Crystals that contain lead: formation energies

The entries in the table are the formation energies of 11 crystals that contain lead, computed with PBEsol in GPAW 26.7.0. The mean atomic mass is simply obtained from the formula, whereas the other values come from the calculations.

| crystal | structure | formation energy (eV/atom) | mean atomic mass (u) |
|---|---|---|---|
| Sr3PbF8 | C2/m | -3.537 | 52 |
| CsKPb2Br6 | Amm2 | -1.388 | 107 |
| Sc3PbB | Pm-3m | -0.566 | 71 |
| SiPb2C | Cm | 0.503 | 114 |
| SnPbSe2 | P4/mmm | -0.481 | 121 |
| PbBi2Te4 | I-4m2 | -0.131 | 162 |
| HfTi2PbO6 | P4/mmm | -2.428 | 58 |
| CaPb | P4/mmm | -0.584 | 124 |
| Pb5TeSe4 | C2/m | -0.492 | 148 |
| Pb4TeSeS2 | P2/m | -0.479 | 137 |
| GeSn2Pb5 | Pmm2 | 0.230 | 168 |

The formation energy ranges from -3.537 eV/atom for Sr3PbF8 to 0.503 eV/atom for SiPb2C. There is a general tendency in the table for the mean atomic mass to be higher when the formation energy is higher. SiPb2C and Pb5TeSe4 go against this trend. SiPb2C has the higher formation energy of the two (0.503 eV/atom against -0.492 eV/atom), yet its mean atomic mass, 114 u, is lower than that of Pb5TeSe4, 148 u. These results say nothing about whether all of the crystals can be made. A number of them exist only on paper.